**Density and volume per atom across crystals of two elements**

Calculations with MACE-MPA-0, run in MACE 0.3.16, supply the density and volume per atom of the 13 crystals of two elements in the table. The calculations play no part in the mean atomic mass, which the formula already gives.

| crystal | density (g/cm³) | volume per atom (Å³) | mean atomic mass (u) |
|---|---|---|---|
| MnO (rock salt) | 5.044 | 11.68 | 35.47 |
| InSb (I-4m2) | 6.961 | 28.22 | 118.29 |
| AlGa (C2/m) | 4.650 | 17.27 | 48.35 |
| Nb4N3 (I4/mmm) | 8.140 | 12.05 | 59.09 |
| LaGa6 (P4/nbm) | 6.435 | 20.54 | 79.61 |
| YN (rock salt) | 5.755 | 14.85 | 51.46 |
| V3B4 (Immm) | 5.401 | 8.61 | 28.01 |
| ZrGa3 (I4/mmm) | 7.173 | 17.39 | 75.10 |
| Si3N4 (P31c) | 3.127 | 10.64 | 20.04 |
| Cu3P (ReO3 type) | 4.419 | 20.82 | 55.40 |
| Zr5Te4 (I4/m) | 6.978 | 25.55 | 107.39 |
| Si7Sn (Cm) | 2.953 | 22.16 | 39.41 |
| Nb2C (Pbcn) | 7.771 | 14.09 | 65.94 |

At the top of the range in volume per atom stands InSb with 28.22 Å³. At the bottom stands V3B4 with 8.61 Å³. Crystals with a larger volume per atom tend to have a higher mean atomic mass as well. One exception involves Si7Sn and Nb2C. Although Si7Sn has the larger volume per atom, with 22.16 Å³ against 14.09 Å³, its mean atomic mass of 39.41 u is lower than that of Nb2C, 65.94 u. Of the crystals in the table, 3 contain nitrogen. Their mean volume per atom is 12.51 Å³, against 18.63 Å³ for the remainder.